Calculations with PBE, run in VASP, provide the densities of the 14 crystals that contain bismuth below. The calculations do not produce the mean atomic mass. The formula alone determines it.

```
crystal     structure  density (g/cm³)  mean atomic mass (u)
Ga3BiO4        P4/mmm             6.81                 60.27
BiO3           P4_132             5.69                 64.24
Li4PbBi         F-43m             5.71                 73.99
Zr2BiN2          P4mm             6.25                 83.89
NdBi2S3        P4/mmm             7.77                109.73
Si2BiTe5       I4/mmm             7.15                112.89
Sn2Bi2O          C222             7.83                134.28
Sn2Bi2S         P-3m1             7.82                137.49
Bi4Se3          Pm-3m             7.78                153.26
ScBi2          P6/mmm             8.79                154.31
AgBi           P4/mmm            10.58                158.43
BiTe             P4mm             8.52                168.29
ReBi2            Pnnm            13.09                201.39
AuBi      zinc blende            10.03                202.97
```

At 13.09 g/cm³, the density of ReBi2 is the highest in the table. The lowest density belongs to BiO3, with 5.69 g/cm³. A higher density generally goes along with a higher mean atomic mass in this table, although the trend is not strict. Against the trend, the mean atomic mass of Ga3BiO4 is lower than that of Li4PbBi, 60.27 u against 73.99 u, although its density is higher, 6.81 g/cm³ against 5.71 g/cm³. The lower density of Li4PbBi compared with Ga3BiO4 comes from the volume per atom, 21.5 Å³ against 14.7 Å³. This outweighs the heavier atoms of Li4PbBi. Sn2Bi2O and Bi4Se3 also break the tendency. The density of Sn2Bi2O is higher (7.83 g/cm³ against 7.78 g/cm³), but its mean atomic mass is lower, at 134.28 u against 153.26 u.